## Computed Fermi velocity and volume per atom for crystals of space group Immm

Here are the Fermi velocity and volume per atom I calculated for 8 crystals of space group Immm, using PBEsol as implemented in VASP.

\begin{tabular}{lrr}
\hline
crystal & mean Fermi velocity (×10⁵ m/s) & volume per atom (Å³) \\
\hline
AlCo2Rh & 2.396 & 11.95 \\
NbVSi2 & 5.334 & 14.09 \\
PdPt2 & 3.264 & 14.82 \\
TiTaSi2 & 5.514 & 14.83 \\
Pt2Mo & 5.390 & 14.86 \\
ReW3 & 6.250 & 15.45 \\
Ta2WMo & 5.998 & 16.44 \\
InBi & 11.544 & 28.98 \\
\hline
\end{tabular}

The volume per atom follows the Fermi velocity fairly well, in the sense that crystals whose Fermi velocity is higher mostly have a larger volume per atom too. Not every pair fits, though. NbVSi2 has a Fermi velocity of 5.334 ×10⁵ m/s and PdPt2 one of 3.264 ×10⁵ m/s, so NbVSi2 is the one with the higher Fermi velocity, and still its volume per atom of 14.09 Å³ is smaller than the 14.82 Å³ of PdPt2. The largest volume per atom belongs to InBi and the smallest volume per atom belongs to AlCo2Rh, with values of 28.98 Å³ and 11.95 Å³.